### Films with (001) faces: work function and surface energy

The table covers 20 films with (001) faces. For each one it lists the work function and surface energy, as calculated in SIESTA with PBE.

```json
[
  {"crystal": "MgZn(001)", "crystal structure": "C2/m", "film": "4.6 Å", "work function (eV)": 3.07, "surface energy (J/m²)": 1.002},
  {"crystal": "Ti2Sb(001)", "crystal structure": "I4/mmm", "film": "7.4 Å", "work function (eV)": 3.30, "surface energy (J/m²)": 1.004},
  {"crystal": "NbC(001)", "crystal structure": "rock salt", "film": "9.0 Å", "work function (eV)": 3.41, "surface energy (J/m²)": 1.507},
  {"crystal": "W2Mo(001)", "crystal structure": "I4/mmm", "film": "4.7 Å", "work function (eV)": 3.44, "surface energy (J/m²)": 4.392},
  {"crystal": "Hf2Cd(001)", "crystal structure": "I4/mmm", "film": "20.6 Å", "work function (eV)": 3.56, "surface energy (J/m²)": 2.710},
  {"crystal": "TiSiGe(001)", "crystal structure": "C2/c", "film": "4.4 Å", "work function (eV)": 3.63, "surface energy (J/m²)": 1.557},
  {"crystal": "Ni3Si2Ge(001)", "crystal structure": "Pmmn", "film": "14.3 Å", "work function (eV)": 3.72, "surface energy (J/m²)": 1.497},
  {"crystal": "VC(001)", "crystal structure": "rock salt", "film": "4.2 Å", "work function (eV)": 3.85, "surface energy (J/m²)": 1.485},
  {"crystal": "In3Ru(001)", "crystal structure": "P4_2/mnm", "film": "7.2 Å", "work function (eV)": 3.88, "surface energy (J/m²)": 1.277},
  {"crystal": "NbV2Si6(001)", "crystal structure": "C222", "film": "6.4 Å", "work function (eV)": 4.04, "surface energy (J/m²)": 2.265},
  {"crystal": "AuSn4(001)", "crystal structure": "Ccce", "film": "13.1 Å", "work function (eV)": 4.09, "surface energy (J/m²)": 0.569},
  {"crystal": "Al(001)", "crystal structure": "fcc", "film": "10.1 Å", "work function (eV)": 4.09, "surface energy (J/m²)": 1.032},
  {"crystal": "CoSi(001)", "crystal structure": "P2_13", "film": "8.9 Å", "work function (eV)": 4.39, "surface energy (J/m²)": 2.053},
  {"crystal": "NiSi(001)", "crystal structure": "Pnma", "film": "8.3 Å", "work function (eV)": 4.43, "surface energy (J/m²)": 2.044},
  {"crystal": "NiSbS(001)", "crystal structure": "P2_13", "film": "6.0 Å", "work function (eV)": 4.48, "surface energy (J/m²)": 0.564},
  {"crystal": "PdTe2(001)", "crystal structure": "Pa-3", "film": "13.4 Å", "work function (eV)": 4.59, "surface energy (J/m²)": 0.282},
  {"crystal": "CoPdSi2(001)", "crystal structure": "P2_1", "film": "9.3 Å", "work function (eV)": 4.62, "surface energy (J/m²)": 1.332},
  {"crystal": "CoNi2Si6(001)", "crystal structure": "Immm", "film": "11.4 Å", "work function (eV)": 4.74, "surface energy (J/m²)": 1.371},
  {"crystal": "CoNiSi4(001)", "crystal structure": "C2/m", "film": "12.9 Å", "work function (eV)": 4.81, "surface energy (J/m²)": 1.777},
  {"crystal": "ReP3(001)", "crystal structure": "Pnma", "film": "5.2 Å", "work function (eV)": 4.92, "surface energy (J/m²)": 1.825}
]
```

In this table there is no clear relation between work function and surface energy.